Here we collect 13 films with (100) faces and their mean nearest-neighbour distance and maximum atomic spin moment. Every value was calculated with PBEsol, using the unnamed code.

| crystal | crystal structure | film | mean nearest-neighbour distance (Å) | max. spin moment of an atom (μB) |
|---|---|---|---|---|
| CaRuO3(100) | Pnma | 11.1 Å | 2.0095 | 0.83 |
| FeCoB2(100) | Pmn2_1 | 6.0 Å | 1.9154 | 1.70 |
| Ni5Pd(100) | – | 8 Å, Ni at the surface | 2.3902 | 0.81 |
| In7Tl2Ru3(100) | – | 10 Å, Tl at the surface | 2.6569 | 0.45 |
| CoCu2(100) | C2/m | 12.2 Å | 2.4538 | 1.60 |
| FeCoTe2(100) | Imm2 | 7.9 Å | 2.4352 | 1.92 |
| FeNi(100) | C2 | 8.1 Å | 2.4244 | 2.78 |
| MnFe5(100) | C2/m | 10.2 Å | 2.3510 | 2.45 |
| Ni2Ag3(100) | – | 8 Å, Ag at the surface | 2.5712 | 0.32 |
| TiVO4(100) | P-42_1m | 9.1 Å | 1.8212 | 1.05 |
| CeYAg2Se4(100) | C2/m | 18.5 Å | 2.7369 | 0.94 |
| Mn2Ni3Pd(100) | – | 8 Å, Mn at the surface | 2.4465 | 3.61 |
| NaMnP(100) | P4/nmm | 7.4 Å | 2.4722 | 2.50 |

The mean nearest-neighbour distance and the maximum atomic spin moment show no obvious trend against each other in this set.